The following table gives calculated values of work function and density of states near the Fermi level for 13 films that contain indium. All calculations used WC and were run in GPAW. The crystal structures were relaxed beforehand with PBEsol.

| crystal | crystal structure | film | work function (eV) | DOS within 0.2 eV of the Fermi level (states/eV per atom) |
|---|---|---|---|---|
| InCu3O2(0001) | R-3m | 9.7 Å | 4.450 | 0.046 |
| AlInCo4Cu2(001) | – | 8 Å, In at the surface | 4.401 | 0.976 |
| Al3Ga5In2Au5(110) | – | 11 Å, In at the surface | 4.369 | 0.329 |
| In4AuPt(110) | – | 9 Å, Pt at the surface | 4.345 | 0.450 |
| Na3Zn5In2Sb5(100) | – | 11 Å, In at the surface | 4.342 | 0.221 |
| In8Cu3Ag3Sn4(100) | – | 10 Å, Sn at the surface | 4.303 | 0.483 |
| In2Au(110) | – | 9 Å, Au at the surface | 4.293 | 0.377 |
| In2Pt3Sn4(111) | – | 11 Å, In at the surface | 4.221 | 0.445 |
| In3AuSn(010) | Cm | 5.2 Å | 4.196 | 0.429 |
| Al4In8Cu3Ag3(100) | – | 10 Å, Al at the surface | 4.192 | 0.303 |
| In4CdAu(110) | – | 9 Å, Cd at the surface | 4.147 | 0.444 |
| LiIn4Au(110) | – | 9 Å, Li at the surface | 3.688 | 0.494 |
| Li3In2(10-11) | R-3m | 11.7 Å | 3.347 | 0.317 |

Knowing the density of states near the Fermi level of a crystal in this table says little about its work function. The density of states near the Fermi level is highest for AlInCo4Cu2(001) and lowest for InCu3O2(0001), at 0.976 states/eV per atom and 0.046 states/eV per atom respectively.